Table of formation energy and mean nearest-neighbour distance: crystals of the CsCl type

This table holds formation energy and mean nearest-neighbour distance of 10 crystals of the CsCl type. Each value is a SevenNet-l3i5 result from SevenNet.

```
crystal  formation energy (eV/atom)  mean nearest-neighbour distance (Å)
MgAu                        -0.6184                                 2.87
FeNi                        -0.0506                                 2.45
TiRu                        -0.7928                                 2.67
SiSn                         0.4460                                 3.03
TiZn                        -0.2132                                 2.73
NbRu                        -0.1791                                 2.76
ScPt                        -1.2430                                 2.86
TiMo                        -0.2797                                 2.74
KI                          -1.5390                                 3.76
BeNi                        -0.4967                                 2.26
```

SiSn has the highest formation energy in the table, 0.4460 eV/atom. KI has the lowest, -1.5390 eV/atom. No clear link between mean nearest-neighbour distance and formation energy appears here.